We begin with a table of 6 crystals of space group P2_1/c that contain selenium. It shows the band gap, volume per atom and lattice parameter b of each crystal, calculated in VASP with r2SCAN+D3(BJ).

| crystal | band gap (eV) | volume per atom (Å³) | b (Å) |
|---|---|---|---|
| Se3Cl2 | 1.8 | 26.2 | 7.951 |
| GeSeS | 1.9 | 25.9 | 8.333 |
| GeSe2 | 1.5 | 27.6 | 8.469 |
| ZrSe2 | 0.6 | 23.2 | 6.723 |
| P2Se3 | 2.0 | 25.2 | 9.943 |
| Se | 1.5 | 30.5 | 8.128 |

Knowing the lattice parameter b of a crystal in this table does not allow a reliable guess at its volume per atom. The volume per atom ranges from 23.2 Å³ for ZrSe2 to 30.5 Å³ for Se.